Calculated with RPBE in VASP, the work function and density of states near the Fermi level of 8 films that contain nitrogen are collected in the table below. All calculations use structures previously relaxed with PBEsol.

| crystal | crystal structure | film | work function (eV) | DOS within 0.2 eV of the Fermi level (states/eV per atom) |
|---|---|---|---|---|
| ZrTiN2(010) | Pmmn | 8.8 Å | 2.204 | 0.43 |
| ScN(110) | rock salt | 14.2 Å | 3.006 | 0.05 |
| HfTiN(100) | Cmmm | 10.4 Å | 3.446 | 0.64 |
| Zr3CN2(10-10) | P-3m1 | 8.5 Å | 3.463 | 0.32 |
| WMoN2(110) | Pmm2 | 9.1 Å | 3.663 | 0.66 |
| TaNbCN(11-20) | R3m | 9.4 Å | 3.690 | 0.45 |
| HfTiN2(11-20) | P-6m2 | 9.1 Å | 3.736 | 0.59 |
| TaN(10-10) | P-62m | 16.5 Å | 4.262 | 0.24 |

Sorting by the density of states near the Fermi level leaves the work function without a clear pattern. The largest work function in the table belongs to TaN(10-10), at 4.262 eV, and the smallest to ZrTiN2(010), at 2.204 eV.